## Mean nearest-neighbour distance, lattice parameter c and formation energy for a set of crystals of space group P6_3/mcm

For each of 6 crystals of space group P6_3/mcm, the table shows the mean nearest-neighbour distance, lattice parameter c and formation energy. These figures were computed with PBE+D3(BJ), using GPAW.

```
crystal  mean nearest-neighbour distance (Å)  c (Å)  formation energy (eV/atom)
Ba3Ge                                 3.2455  7.558                      -0.181
Ba3Si                                 3.2125  7.534                      -0.050
Ba3C                                  2.7874  7.261                       0.349
Ba3B                                  2.9516  7.194                       0.430
ZrCl3                                 2.5393  5.995                      -1.890
HfCl3                                 2.5223  5.930                      -1.817
```

The mean nearest-neighbour distance ranges from 2.5223 Å for HfCl3 to 3.2455 Å for Ba3Ge. The mean nearest-neighbour distance mostly follows the lattice parameter c. A larger lattice parameter c usually comes with a larger mean nearest-neighbour distance. Compare Ba3C with Ba3B. With 7.261 Å against 7.194 Å, Ba3C has the larger lattice parameter c. Its mean nearest-neighbour distance, however, is smaller, at 2.7874 Å against 2.9516 Å. The mean nearest-neighbour distance grows steadily along Ba3C 2.7874 Å, Ba3Si 3.2125 Å, Ba3Ge 3.2455 Å, where one element moves down its group.